This table contains volume per atom and minimum optical phonon frequency of 8 crystals that contain rhodium. The values come from PET-MAD-S 1.6 calculations run in UPET 0.3.1.

| crystal | structure | volume per atom (Å³) | min. optical phonon at Γ (cm⁻¹) |
|---|---|---|---|
| Al2CuRh | P3m1 | 13.96 | 99 |
| PtRhRu2 | P4mm | 13.99 | 104 |
| InRh2Ge3 | Fmm2 | 16.66 | 76 |
| Cu2Rh | CdI2 type | 12.40 | 96 |
| CuRh | P-3m1 | 12.91 | 87 |
| Rh7Sn | Fm-3m | 14.31 | 101 |
| Rh2IrSn | I4/mmm | 15.12 | 114 |
| BaRh2Sb2 | I4/mmm | 25.23 | 74 |

The minimum optical phonon frequency ranges from 74 cm⁻¹ for BaRh2Sb2 to 114 cm⁻¹ for Rh2IrSn. Within this set, minimum optical phonon frequency does not follow volume per atom in any clear way.